This table gives outward shift of the neighbours, defect formation energy and maximum shift of a host atom for 6 point defects in crystals that contain nitrogen, all values calculated with SevenNet-l3i5 in SevenNet.

```
crystal     crystal structure                                                                                    defect  mean outward shift of neighbours (Å)  defect formation energy (eV)  max. shift of a host atom (Å)
Sc2Al2InN5                 Cm                                         In-on-Al antisite (6-fold site), cell of 30 atoms                                 0.163                         3.192                           0.43
YSc2N3                 P4/mmm                                        N vacancy (next to 4 Sc and 2 Y), cell of 47 atoms                                 0.126                         3.037                           0.14
GaAl3N4                 P-42m  Ga-on-Al antisite (site 1 of 2), −3% biaxial strain in the (001) plane, cell of 32 atoms                                 0.052                         1.925                           0.05
Sc2InN3                P2_1/m                                       N vacancy (next to 1 In and 5 Sc), cell of 23 atoms                                 0.029                         3.167                           0.47
W2Mo3N5                 P-6m2                                          W-on-Mo antisite (site 1 of 2), cell of 40 atoms                                -0.010                         0.473                           0.07
AlIn5N6                  P3m1                                                 N vacancy (site 5 of 6), cell of 35 atoms                                -0.119                         1.696                           0.15
```

The maximum shift of a host atom broadly follows the defect formation energy: crystals whose defect formation energy is higher mostly have a larger maximum shift of a host atom. The In-on-Al antisite in Sc2Al2InN5 departs from this: its defect formation energy is higher than that of the N vacancy in Sc2InN3 (3.192 eV against 3.167 eV), yet its maximum shift of a host atom is smaller (0.43 Å against 0.47 Å).

The maximum shift of a host atom averages 0.35 Å among the 3 crystals that contain indium and 0.09 Å among the rest. The largest maximum shift of a host atom, 0.47 Å, belongs to the N vacancy in Sc2InN3, the smallest, 0.05 Å, to the Ga-on-Al antisite in GaAl3N4. Defect energies are for neutral defects, with atoms exchanged with the pure elements.